The table lists the Fermi velocity, mean nearest-neighbour distance and density of states near the Fermi level of 9 crystals that contain tantalum, as calculated with vdW-DF-cx in SIESTA 5.4.2.

```
crystal  structure  mean Fermi velocity (×10⁵ m/s)  mean nearest-neighbour distance (Å)  DOS within 0.2 eV of the Fermi level (states/eV per atom)
TaC      rock salt                            9.65                                 2.23                                                       0.31
TaNbC2        R-3m                            7.42                                 2.22                                                       0.34
TaNbW2        Pmmm                            6.84                                 2.78                                                       0.69
TaWN          P3m1                            6.29                                 2.15                                                       0.58
TaS2          R-3m                            5.26                                 2.47                                                       0.49
TaRuWMo      F-43m                            3.96                                 2.73                                                       0.78
Ta2VMn        P2/m                            3.88                                 2.61                                                       0.95
TaRhWMo      F-43m                            3.10                                 2.73                                                       1.24
TaS2           R3m                            2.75                                 2.47                                                       0.75
```

A larger mean nearest-neighbour distance is in general accompanied by a higher density of states near the Fermi level. One departure is seen for TaNbW2, whose mean nearest-neighbour distance of 2.78 Å is larger than the 2.61 Å of Ta2VMn, while its density of states near the Fermi level of 0.69 states/eV per atom is lower than the 0.95 states/eV per atom of Ta2VMn.